Effective electron mass and band gap of crystals that contain oxygen

For 8 crystals that contain oxygen I computed effective electron mass and band gap at the WC level in Quantum ESPRESSO. The table gives the values. Before these calculations, I had relaxed the crystal structures with PBEsol. I derived the mean atomic mass from each formula. It is not a calculated result.

```
crystal,structure,mean atomic mass (u),electron mass (mₑ),band gap (eV)
HfGeO4,P-42_1m,52.5,0.42,2.50
Mg2ZnCdS2O2,Pm,40.3,0.20,1.19
NaNbO3,Amm2,32.8,0.47,2.06
Sr2ZrPbO6,P4/mmm,57.0,0.23,0.74
SrCaAu4O8,I-4,74.5,2.10,1.65
Li2TaSbO6,R-3,41.3,0.64,3.07
MgNi2O3,P-3m1,31.6,1.09,0.34
MgTiO3,cubic perovskite,24.0,0.32,1.72
```

The largest value of effective electron mass in this set, 2.10 mₑ, is that of SrCaAu4O8. The smallest, 0.20 mₑ, is that of Mg2ZnCdS2O2. The mean atomic mass and the effective electron mass do not appear to be related in any clear way here.